# Results for films with (100) faces that contain carbon: density of states near the Fermi level and surface energy

Using GPAW 26.7.0 at the PBEsol level, we calculated the density of states near the Fermi level and surface energy of 9 films with (100) faces that contain carbon. The table summarizes the results.

```
crystal         crystal structure    film  DOS within 0.2 eV of the Fermi level (states/eV per atom)  surface energy (J/m²)
GeC3(100)                    Imm2   7.1 Å                                                        0.1                  0.512
Si2GeC(100)                 P-4m2  12.2 Å                                                        0.1                  0.622
Si2GeSnC2(100)               Imm2   9.3 Å                                                        0.2                  1.678
Hf4CN2(100)                 I-4m2   6.8 Å                                                        0.4                  1.765
Ti7C2N5(100)                 C2/m   9.4 Å                                                        0.3                  2.259
Ti2Mo2CN3(100)               Imm2   4.3 Å                                                        0.6                  2.988
TaMoC2(100)                  Imm2   5.9 Å                                                        0.5                  3.209
NbCrC(100)                 P4/nmm   7.7 Å                                                        0.8                  3.545
Hf4TiC5(100)                 C2/m   9.3 Å                                                        0.5                  4.295
```

The surface energy spans from 0.512 J/m² for GeC3(100) to 4.295 J/m² for Hf4TiC5(100). A higher density of states near the Fermi level mostly goes with a higher surface energy. Compared with Hf4TiC5(100), Ti2Mo2CN3(100) has a higher density of states near the Fermi level, 0.6 states/eV per atom against 0.5 states/eV per atom, and nevertheless a lower surface energy, 2.988 J/m² against 4.295 J/m².